# Calculated volume per atom and density of crystals that contain indium

For 9 crystals that contain indium, I calculated the volume per atom and density with PBEsol as implemented in Quantum ESPRESSO 7.5. The results are collected in the following table. Unlike the other columns, the mean atomic mass was not calculated but obtained from the formula.

| crystal | structure | volume per atom (Å³) | density (g/cm³) | mean atomic mass (u) |
|---|---|---|---|---|
| Ti2InN | R3m | 14.0 | 6.65 | 56 |
| ScIn3N4 | Pc | 15.1 | 6.14 | 56 |
| AlIn2N3 | P3m1 | 13.7 | 6.02 | 50 |
| AlInCu2O4 | C2/m | 11.7 | 5.89 | 42 |
| Sr2NbInO6 | P4/mmm | 13.6 | 5.83 | 48 |
| In5SbAs2P2 | I-4m2 | 28.2 | 5.35 | 91 |
| AlGaIn4As6 | P3m1 | 26.4 | 5.28 | 84 |
| Al2InSb2As | P3m1 | 28.7 | 4.69 | 81 |
| Al2Ga3InP6 | Cm | 21.0 | 3.71 | 47 |

Of the crystals in the table, Al2InSb2As has the largest volume per atom (28.7 Å³) and AlInCu2O4 the smallest (11.7 Å³). Crystals with a higher mean atomic mass tend to have a larger volume per atom as well, although the trend is not without exceptions. This does not hold for Ti2InN and Al2Ga3InP6. Although the mean atomic mass of Ti2InN is higher (56 u compared with 47 u), its volume per atom of 14.0 Å³ is smaller than the 21.0 Å³ of Al2Ga3InP6. Of the crystals in the table, 3 contain arsenic. Their mean volume per atom is 27.8 Å³, while that of the others is 14.8 Å³.